# Computed formation energy and effective hole mass for crystals that contain oxygen

Here we compare 6 crystals that contain oxygen by their formation energy and effective hole mass. Every value comes from an r2SCAN calculation in the unnamed code.

```
crystal            formation energy (eV/atom)  hole mass (mₑ)
Ta2NbVO10 (Pm)                         -2.857           2.718
HfSi2GeO8 (I-4m2)                      -2.685           1.971
ZrGeO4 (P2_1/c)                        -2.668           1.941
ZrTi2Pb3O9 (Cm)                        -2.597           0.567
CaInAsO (P6_3mc)                       -1.629           0.246
Cd5S4O (I-4m2)                         -0.866           0.358
```

Crystals with a higher formation energy mostly have a smaller effective hole mass. With a formation energy of -0.866 eV/atom, Cd5S4O outranks CaInAsO at -1.629 eV/atom. Its effective hole mass, however, comes out larger: 0.358 mₑ for Cd5S4O against 0.246 mₑ for CaInAsO. The effective hole mass ranges from 0.246 mₑ for CaInAsO up to 2.718 mₑ for Ta2NbVO10.